# Computed density of states near the Fermi level, mean nearest-neighbour distance and surface energy for films with (100) faces

Table 1 lists the density of states near the Fermi level, mean nearest-neighbour distance and surface energy of 10 films with (100) faces, calculated at the PW91 level with SIESTA 5.4.2.

```
crystal         crystal structure    film  DOS within 0.2 eV of the Fermi level (states/eV per atom)  mean nearest-neighbour distance (Å)  surface energy (J/m²)
TiPdSi2(100)               Pmn2_1   7.8 Å                                                       0.53                               2.5099                    1.1
Ni3Mo(100)                   Pmmn   8.5 Å                                                       0.97                               2.4844                    2.4
TiCu(100)                  P4/nmm   6.2 Å                                                       1.07                               2.5560                    2.3
HfTiN(100)                 Pmn2_1   4.7 Å                                                       1.02                               2.0296                    2.5
Li2NiAuO4(100)              I-4m2  10.8 Å                                                       0.43                               1.9945                    0.3
TiW4(100)                    C2/m  12.8 Å                                                       0.71                               2.6404                    3.5
Al2CuAg(100)                 Imm2   5.8 Å                                                       0.30                               2.5512                    1.0
MnO2(100)                  rutile  11.1 Å                                                       0.24                               1.8673                    1.0
LaCuSbO(100)               P4/nmm   6.1 Å                                                       0.14                               2.4396                    0.8
CuAu3Sn4(100)                C2/m   5.5 Å                                                       0.46                               2.7185                    0.9
```

Among the crystals listed, the highest density of states near the Fermi level is found for TiCu(100), at 1.07 states/eV per atom, while LaCuSbO(100) has the lowest, at 0.14 states/eV per atom. Crystals with a higher surface energy tend to have a higher density of states near the Fermi level as well. Exceptions do occur. TiW4(100) has a higher surface energy than TiCu(100) (3.5 J/m² against 2.3 J/m²), yet its density of states near the Fermi level is lower (0.71 states/eV per atom against 1.07 states/eV per atom). Likewise, MnO2(100) shows a higher surface energy than Li2NiAuO4(100) (1.0 J/m² and 0.3 J/m², respectively) but a density of states near the Fermi level that is lower (0.24 states/eV per atom against 0.43 states/eV per atom).